The following table summarizes the effective hole mass, volume per atom and formation energy calculated for 14 crystals that contain carbon, where every calculation used r2SCAN+D3(BJ)-ATM in the unnamed code. Whether each of these crystals can actually be made cannot be decided from such calculations, and some are known only on paper.

| crystal | hole mass (mₑ) | volume per atom (Å³) | formation energy (eV/atom) |
|---|---|---|---|
| H5SeC9ClO (P-1) | 5.983 | 11.44 | −0.1317 |
| H6SeC8 (P2_1) | 3.719 | 10.91 | −0.0188 |
| ZnH10C10N2F4 (P2_1/c) | 3.558 | 9.48 | −0.5629 |
| TeH6C8 (P2_1) | 2.711 | 11.93 | 0.0226 |
| H16C11S2 (P-1) | 2.108 | 8.91 | −0.1199 |
| C5Br4 (P2_1/c) | 1.824 | 21.55 | 0.1073 |
| H16Se2C11 (P-1) | 1.649 | 9.46 | −0.0783 |
| TiSiC2 (R3m) | 1.359 | 11.62 | −0.2356 |
| CuH12C4Br2N20 (P4nc) | 1.158 | 10.72 | −0.0293 |
| Cd2AgCCl (Imma) | 1.118 | 18.31 | 0.1603 |
| CuH12C4I2N20 (P4nc) | 1.043 | 12.30 | 0.0070 |
| NbBiC2 (P6_3mc) | 0.457 | 19.27 | 0.6617 |
| Ga4C3 (R-3m) | 0.370 | 12.22 | 0.4077 |
| HfAlCN (P3m1) | 0.292 | 11.08 | −0.5178 |

Among the crystals in the table, NbBiC2 has the highest formation energy (0.6617 eV/atom), whereas ZnH10C10N2F4 has the lowest (−0.5629 eV/atom). In general, a larger volume per atom goes along with a higher formation energy in this set.

This trend does not hold for every pair, however. Of TiSiC2 and CuH12C4Br2N20, TiSiC2 has the larger volume per atom (11.62 Å³ against 10.72 Å³), yet its formation energy (−0.2356 eV/atom) is lower than that of CuH12C4Br2N20 (−0.0293 eV/atom). The 4 crystals that contain nitrogen have a mean formation energy of −0.2757 eV/atom, while the remaining ones average 0.0775 eV/atom. The volume per atom of H6SeC8 (10.91 Å³) is close to that of HfAlCN (11.08 Å³), yet the two differ markedly in formation energy, with −0.0188 eV/atom against −0.5178 eV/atom.